Worked example with point defects in crystals that contain oxygen and their change in volume per atom and distance to the site's neighbours

For this exercise we took 10 point defects in crystals that contain oxygen and calculated their change in volume per atom and distance to the site's neighbours with CHGNet 0.3.0+D3(BJ), using the chgnet package. The results are in the table.

| crystal | crystal structure | defect | change in volume (%) | mean distance to neighbours (Å) |
|---|---|---|---|---|
| ScAlO3 | Pnma | 8.33% As | 23.74 | 2.6454 |
| NaNO3 | R-3c | 25% Si | 6.35 | 1.5731 |
| HfSO | P2_13 | F-doped, cell of 24 atoms | 0.95 | 2.1997 |
| Li2NbBiO6 | R-3 | W-doped, cell of 40 atoms | -0.42 | 1.9577 |
| Sr2NiWO6 | I4/m | Fe-doped, cell of 40 atoms | 0.08 | 2.0290 |
| AlInO3 | R3m | 16.7% N | 1.21 | 1.9455 |
| Na2PtO3 | Fddd | Al-doped, cell of 24 atoms | -2.78 | 1.9702 |
| SiO2 | P6_322 | 8.33% Sb | 2.47 | 1.9706 |
| NbCl3O | P-42_1m | 25% N | -0.30 | 1.8852 |
| TiSiO4 | F-43m | 12.5% Al | 1.46 | 1.7342 |

Of all the crystals, ScAlO3 with 8.33% As had the largest change in volume per atom (23.74 %), while Al-doped Na2PtO3 had the smallest (-2.78 %). In this set of crystals, the distance to the site's neighbours told us little about the change in volume per atom. We saw no clear pattern between them.